Calculated transverse speed of sound and bulk modulus for a set of crystals of space group R-3

For 17 crystals of space group R-3, the transverse speed of sound and bulk modulus given below were computed with MACE at the MACE-MPA-0+D3(BJ) level.

| crystal | transverse speed of sound (km/s) | bulk modulus (GPa) |
|---|---|---|
| ScAlO3 | 5.018 | 202.65 |
| Li2NbSbO6 | 4.314 | 141.55 |
| Sc2AlGaO6 | 4.271 | 153.54 |
| AlInO3 | 3.923 | 196.95 |
| ScGaO3 | 3.915 | 189.28 |
| YAlO3 | 3.867 | 177.54 |
| La2AlGaO6 | 3.693 | 187.95 |
| Sc2GaInO6 | 3.640 | 138.94 |
| ScInO3 | 3.587 | 167.97 |
| Ca2ScBiO6 | 3.485 | 134.53 |
| Ce2AlGaO6 | 3.334 | 178.32 |
| NaNbO3 | 3.049 | 75.67 |
| NaLiN2O6 | 2.999 | 39.27 |
| AlGaBi2O6 | 2.857 | 132.09 |
| NaTaO3 | 2.632 | 84.21 |
| La2SnPbO6 | 2.260 | 83.40 |
| La2MnCdO6 | 1.824 | 141.08 |

A higher bulk modulus is, for the most part, accompanied by a higher transverse speed of sound. A counterexample is given by La2AlGaO6 and Li2NbSbO6. With a bulk modulus of 187.95 GPa, La2AlGaO6 exceeds Li2NbSbO6 (141.55 GPa) in this respect, but its transverse speed of sound, 3.693 km/s, is lower than the 4.314 km/s found for Li2NbSbO6.

Likewise, La2MnCdO6 does not follow the trend when compared with NaNbO3: its bulk modulus is higher (141.08 GPa against 75.67 GPa), whereas its transverse speed of sound, at 1.824 km/s, is lower than the 3.049 km/s of NaNbO3. Sc2GaInO6 and La2MnCdO6 are almost identical in bulk modulus, with 138.94 GPa and 141.08 GPa, but differ markedly in transverse speed of sound: 3.640 km/s against 1.824 km/s. The highest bulk modulus in the table, 202.65 GPa, belongs to ScAlO3, and the lowest, 39.27 GPa, to NaLiN2O6. For ScAlO3 202.65 GPa, ScGaO3 189.28 GPa, ScInO3 167.97 GPa, the bulk modulus decreases consistently as the varied element moves down its group.

Whether all of these crystals can actually be made is not determined by calculations of this type, and some exist only in theory.